This table gives calculated minimum direct gaps for 14 crystals of two elements. The calculations used LDA and were run in SIESTA 5.4.2. Relaxation of the structures was done separately, with rev-vdW-DF2. The mean atomic mass comes straight from the formula, not from the calculations.

| crystal | minimum direct gap (eV) | mean atomic mass (u) |
|---|---|---|
| WTe2 (P6_3/mmc) | 0.993 | 146.3 |
| Sb2Se3 (Pnma) | 0.791 | 96.1 |
| MoSe3 (Pnma) | 0.208 | 83.2 |
| GeSe (Pnma) | 0.886 | 75.8 |
| MoS2 (P6_3/mmc) | 1.675 | 53.4 |
| MoS3 (Pnma) | 0.862 | 48.0 |
| Ge3Cl8 (P2_1/c) | 1.469 | 45.6 |
| GaN (P6_3/mmc) | 1.851 | 41.9 |
| MoO3 (Pnma) | 2.530 | 36.0 |
| BN (Fmm2) | 4.343 | 12.4 |
| BN (R3m) | 4.511 | 12.4 |
| BN (zinc blende) | 8.743 | 12.4 |
| BN (rock salt) | 5.719 | 12.4 |
| BN (P6_3/mmc) | 3.367 | 12.4 |

On the whole, the minimum direct gap drops as the mean atomic mass rises, though not in every case. WTe2 and MoSe3 go against this. WTe2 has the higher mean atomic mass (146.3 u against 83.2 u), yet its minimum direct gap is larger (0.993 eV against 0.208 eV). Averaged over the 5 crystals that contain boron, the minimum direct gap is 5.337 eV. For the others it is 1.252 eV. Here is a series in which a single element moves down its group: MoO3 2.530 eV, MoS3 0.862 eV, MoSe3 0.208 eV. The minimum direct gap goes down at every step. Of all entries, BN (zinc blende) has the largest minimum direct gap (8.743 eV) and MoSe3 the smallest minimum direct gap (0.208 eV).